**Calculated volume per atom, minimum direct gap, density and formation energy of crystals of space group Cmme**

These are calculated values, not measured ones: volume per atom, minimum direct gap, density and formation energy for 8 crystals of space group Cmme, computed with PBEsol using VASP.

```
crystal   volume per atom (Å³)  minimum direct gap (eV)  density (g/cm³)  formation energy (eV/atom)
CuAgO                   14.640                      0.3            7.086                       -0.27
AgAuO                   17.088                      0.5           10.393                       -0.03
Li3AuSe2                24.719                      1.3            4.207                       -0.73
LiAuO                   14.445                      1.4            8.426                       -0.94
Li3AgSe2                24.983                      1.4            3.175                       -0.66
NaLi3Se2                28.474                      1.6            1.961                       -0.91
NaAuO                   18.485                      1.7            7.066                       -0.74
Y3TaO7                  12.698                      2.1            6.653                       -3.29
```

There is a tendency for the density to be lower where the volume per atom is larger. The trend breaks for AgAuO and Y3TaO7. Although AgAuO has the larger volume per atom of the two (17.088 Å³ and 12.698 Å³), its density is higher, at 10.393 g/cm³ against 6.653 g/cm³. The larger volume per atom of AgAuO would lower its density, but its mean atomic mass is 107 u against 51 u for Y3TaO7. Density is the ratio of the two quantities, and the mass difference outweighs the volume difference. Of all entries, NaLi3Se2 has the largest volume per atom (28.474 Å³), while the volume per atom of Y3TaO7 is smallest (12.698 Å³). The 3 crystals that contain selenium have a mean volume per atom of 26.059 Å³, against 15.471 Å³ for the rest.